Computed density and band gap across crystals that contain zinc

The calculations used r2SCAN in VASP and cover 12 crystals that contain zinc. For each, the table gives the density and band gap.

| crystal | structure | density (g/cm³) | band gap (eV) |
|---|---|---|---|
| Zn3Ag5 | Amm2 | 9.509 | 0.00 |
| ZnCu | Fd-3m | 8.545 | 0.00 |
| GdZn | CsCl type | 8.030 | 0.00 |
| La2Zn6GeSn2 | Amm2 | 7.040 | 0.00 |
| Zn2Cd4Se3S3 | P-3m1 | 6.240 | 0.00 |
| NdZn2Si2 | I4/mmm | 6.119 | 0.00 |
| MgZn3O4 | Pm-3m | 6.115 | 1.84 |
| MgZnTe2 | R-3m | 5.729 | 0.00 |
| SrZnAsF | P4/nmm | 5.337 | 1.06 |
| MgZnO2 | Pmc2_1 | 4.272 | 2.65 |
| Zn2PBr | P3m1 | 4.177 | 0.28 |
| Zn2BeS3 | Imm2 | 3.686 | 3.52 |

- A higher density generally goes with a smaller band gap, although not in every case.
- The tendency does not hold for MgZn3O4 and Zn2PBr. Although MgZn3O4 has a higher density, 6.115 g/cm³ compared with 4.177 g/cm³, its band gap of 1.84 eV is larger than the 0.28 eV of Zn2PBr.
- With density values of 6.119 g/cm³ and 6.115 g/cm³, NdZn2Si2 and MgZn3O4 are close in density. Their band gap values, 0.00 eV and 1.84 eV, are clearly apart.
- Zn3Ag5 shows the highest density, 9.509 g/cm³. At the other end, Zn2BeS3 has the lowest density, 3.686 g/cm³.